**Results for crystals of space group C2/m: volume per atom, formation energy and density**

Here we turn to 15 crystals of space group C2/m. Their volume per atom, formation energy and density, as listed in the table, come from calculations with PBEsol performed in VASP 6.6.1.

| crystal | volume per atom (Å³) | formation energy (eV/atom) | density (g/cm³) |
|---|---|---|---|
| Y2Sc3N5 | 12.450 | -1.96 | 5.1 |
| Hf6CN5 | 11.473 | -1.85 | 13.9 |
| ZnFeB8 | 7.877 | 0.24 | 4.4 |
| Rb2K3Cl5 | 27.515 | -1.93 | 2.8 |
| Zr2HfVN4 | 10.967 | -1.74 | 8.9 |
| Sc2GaN3 | 10.651 | -1.41 | 5.2 |
| Ca2AuO3 | 13.584 | -2.05 | 6.6 |
| Pd3As2Se2 | 18.245 | -0.26 | 8.2 |
| TiO2 | 11.844 | -3.16 | 3.7 |
| Sr2CdTeO6 | 13.769 | -2.05 | 6.2 |
| Ge8Se5S3 | 20.623 | -0.26 | 5.4 |
| Y5InN6 | 14.054 | -1.54 | 6.3 |
| Cd2HgF6 | 13.473 | -1.92 | 7.4 |
| Al3In5P8 | 19.076 | -0.07 | 4.9 |
| Ba2LaAg5Se6 | 25.293 | -1.02 | 6.7 |

At the upper end of the density values stands Hf6CN5 with 13.9 g/cm³. The lower end is held by Rb2K3Cl5, with 2.8 g/cm³. Ordering the crystals by density does not bring any clear order into their values of volume per atom. Expressed as a formula, density equals the mean atomic mass in u divided by the volume per atom in Å³, multiplied by 1.6605 to give g/cm³. Similar as they are in density (6.6 g/cm³ for Ca2AuO3, 6.7 g/cm³ for Ba2LaAg5Se6), these two crystals are far apart in volume per atom (13.584 Å³ and 25.293 Å³).